Data brief: distance to the site's neighbours, change in volume per atom and density of states near the Fermi level of point defects in crystals that contain silicon

The distance to the site's neighbours, change in volume per atom and density of states near the Fermi level of 10 point defects in crystals that contain silicon were computed at the PBEsol level with VASP. The table below gives the results.

| crystal | crystal structure | defect | mean distance to neighbours (Å) | change in volume (%) | DOS within 0.4 eV of the Fermi level (states/eV per atom) |
|---|---|---|---|---|---|
| Li2Si | R-3m | 6.25% Ag | 2.9544 | 0.70 | 0.194 |
| TiTaSi2Ge2 | C2 | 12.5% In | 2.8144 | 2.65 | 0.302 |
| TiTa2Si3Ge3 | C2 | 16.7% Hf | 2.7584 | 1.08 | 0.275 |
| Ti2SiGe | Pmma | 25% Sb | 2.7171 | 3.68 | 0.745 |
| HfTi3Si4 | Pm | 25% Al | 2.6487 | 3.31 | 0.496 |
| RuSi | CsCl type | In-doped, cell of 32 atoms | 2.6265 | 1.84 | 0.163 |
| WSi2 | I4/mmm | V-doped, +2% biaxial strain in the (001) plane, cell of 27 atoms | 2.6059 | -0.16 | 0.185 |
| PdPtSi2 | P2_1/m | 25% Al, −2% biaxial strain in the (100) plane | 2.5930 | 0.52 | 0.218 |
| SiGe | Iba2 | 25% As | 2.4847 | 3.18 | 0.300 |
| CoIrSi4 | P4/mmm | Cu-doped, cell of 24 atoms | 2.4310 | -0.61 | 0.289 |

- Ti2SiGe with 25% Sb had the highest density of states near the Fermi level, at 0.745 states/eV per atom, and In-doped RuSi the lowest, at 0.163 states/eV per atom.
- A higher density of states near the Fermi level tended to go with a larger change in volume per atom.
- Cu-doped CoIrSi4 (density of states near the Fermi level 0.289 states/eV per atom, change in volume per atom -0.61 %) and In-doped RuSi (density of states near the Fermi level 0.163 states/eV per atom, change in volume per atom 1.84 %) did not fit: the crystal with the higher density of states near the Fermi level had the smaller change in volume per atom.
- The 4 crystals that contain titanium had a mean density of states near the Fermi level of 0.455 states/eV per atom. The others had a mean of 0.225 states/eV per atom.